Data brief: density, formation energy and mean nearest-neighbour distance of crystals that contain niobium

The table lists the density, formation energy and mean nearest-neighbour distance of 7 crystals that contain niobium, calculated with PBEsol in VASP 6.6.1.

<table>
<tr><th>crystal</th><th>structure</th><th>density (g/cm³)</th><th>formation energy (eV/atom)</th><th>mean nearest-neighbour distance (Å)</th></tr>
<tr><td>Nb6PtRh</td><td>P4/mmm</td><td>10.61</td><td>-0.16</td><td>2.7333</td></tr>
<tr><td>Nb6SnSb</td><td>Pm-3</td><td>9.18</td><td>-0.29</td><td>2.6796</td></tr>
<tr><td>TiNbCo4</td><td>F-43m</td><td>8.74</td><td>-0.28</td><td>2.4556</td></tr>
<tr><td>TaNbSe5</td><td>Cm</td><td>5.61</td><td>-0.37</td><td>2.4045</td></tr>
<tr><td>Sr4Ti2TaNbO12</td><td>I4/mmm</td><td>6.08</td><td>-3.16</td><td>2.1229</td></tr>
<tr><td>Nb4S5O5</td><td>P-1</td><td>3.22</td><td>-1.54</td><td>2.0496</td></tr>
<tr><td>CaLi2Nb2O7</td><td>Cmcm</td><td>4.27</td><td>-2.79</td><td>1.9747</td></tr>
</table>

Across the table, the density ranged from 3.22 g/cm³ for Nb4S5O5 to 10.61 g/cm³ for Nb6PtRh. A higher density tended to go with a larger mean nearest-neighbour distance. Sr4Ti2TaNbO12 and TaNbSe5 went against this tendency. Sr4Ti2TaNbO12 had the higher density (6.08 g/cm³ against 5.61 g/cm³), yet its mean nearest-neighbour distance (2.1229 Å) was smaller than that of TaNbSe5 (2.4045 Å). For the 3 entries that contain oxygen, the mean density came to 4.52 g/cm³. For the others it came to 8.54 g/cm³.